Below are the formation energy and band gap of 16 crystals of space group Pmn2_1 that contain lead. We calculated them with PBEsol, using VASP 6.6.1. The mean atomic mass is not a calculated result. It follows directly from the formula.

| crystal | formation energy (eV/atom) | mean atomic mass (u) | band gap (eV) |
|---|---|---|---|
| Ge2SnPb | 0.163 | 117.8 | 0.00 |
| Zr2SiPb | -0.476 | 104.4 | 0.00 |
| CuAg2Pb | 0.143 | 121.6 | 0.00 |
| CaPbH4 | -0.091 | 41.9 | 0.00 |
| TiNiGePb | -0.268 | 96.6 | 0.00 |
| GePb2C | 0.959 | 124.8 | 0.00 |
| ZnCu2PbS4 | -0.372 | 66.0 | 0.00 |
| Pb2SeS | -0.536 | 131.4 | 0.16 |
| GePbO4 | -1.263 | 57.3 | 0.19 |
| GePbSeS | -0.375 | 97.7 | 0.31 |
| SiPbO4 | -1.662 | 49.9 | 0.32 |
| MgPb2S3 | -0.803 | 89.1 | 0.85 |
| CdPbS2 | -0.488 | 95.9 | 1.03 |
| CsRbPb2Br6 | -1.412 | 111.2 | 2.71 |
| CsPbBrCl2 | -1.509 | 98.2 | 3.00 |
| PbSO4 | -1.544 | 50.5 | 4.05 |

On the whole, a crystal with a larger band gap has a lower formation energy. This is a tendency, not a law. CdPbS2 is an exception. Its band gap is larger than that of GePbO4 (1.03 eV against 0.19 eV). Yet its formation energy is higher: -0.488 eV/atom against -1.263 eV/atom. Likewise, compare CsRbPb2Br6 with SiPbO4. With 2.71 eV, CsRbPb2Br6 has the larger band gap, while SiPbO4 has 0.32 eV. Still, the formation energy of CsRbPb2Br6 is higher: -1.412 eV/atom, whereas SiPbO4 has -1.662 eV/atom.